Computed densities of states near the Fermi level of crystals of the WC type

For 7 crystals of the WC type we calculated the densities of states near the Fermi level with PW91 in Elk, and the table collects the results. The crystal structures were relaxed beforehand with PBE, and these calculations start from those structures. The mean atomic mass is just the formula's atomic masses averaged, so it is not an output of the calculations.

| crystal | mean atomic mass (u) | DOS within 0.2 eV of the Fermi level (states/eV per atom) |
|---|---|---|
| TiTa | 114.41 | 1.54 |
| WN | 98.92 | 0.52 |
| MoP | 63.46 | 0.41 |
| MoN | 54.98 | 0.56 |
| NbN | 53.46 | 0.11 |
| ZrN | 52.62 | 0.77 |
| CrN | 33.00 | 0.71 |

If you scan the density of states near the Fermi level column, the top value belongs to TiTa with 1.54 states/eV per atom and the bottom value to NbN with 0.11 states/eV per atom. The mean atomic mass and the density of states near the Fermi level seem unrelated for these crystals, at least in any way the table makes clear. Take NbN and ZrN, with mean atomic mass values of 53.46 u and 52.62 u. Those are nearly the same, but the density of states near the Fermi level comes out as 0.11 states/eV per atom for NbN and 0.77 states/eV per atom for ZrN. The density of states near the Fermi level decreases steadily in CrN 0.71 states/eV per atom, MoN 0.56 states/eV per atom, WN 0.52 states/eV per atom, where one element steps down its group in the periodic table.